## A data brief on point defects in crystals that contain oxygen: gap between filled and empty levels, change in volume per atom and distance to the site's neighbours

Listed here are 7 point defects in crystals that contain oxygen together with their gap between filled and empty levels, change in volume per atom and distance to the site's neighbours. The values come from HSE06 calculations run in the unnamed plane-wave code.

| crystal | crystal structure | defect | gap between filled and empty levels (eV) | change in volume (%) | mean distance to neighbours (Å) |
|---|---|---|---|---|---|
| Ni2SiO4 | spinel | Cu-doped, cell of 28 atoms | 2.760 | 0.3 | 2.08 |
| Ta2O5 | C2/c | In-doped, cell of 28 atoms | 1.942 | 2.9 | 2.12 |
| Ag2O3 | Fdd2 | 8.33% In | 1.761 | 0.2 | 2.14 |
| ScTaO4 | P2/c | 12.5% Ir | 1.718 | -0.3 | 1.96 |
| TiO2 | I4_1/amd | Y-doped, cell of 54 atoms | 0.662 | 2.6 | 2.17 |
| InGaZnO4 | R3m | Li-doped, cell of 49 atoms | 0.284 | 0.0 | 2.02 |
| ZnGa2O4 | spinel | B-doped, cell of 56 atoms | 0.000 | -1.3 | 1.57 |

As a rule, the change in volume per atom is larger where the distance to the site's neighbours is larger, though the trend is not strict. For Ag2O3 with 8.33% In and Cu-doped Ni2SiO4, the relation is reversed. The distance to the site's neighbours of Ag2O3 with 8.33% In is larger (2.14 Å against 2.08 Å), but its change in volume per atom is smaller (0.2 % against 0.3 %).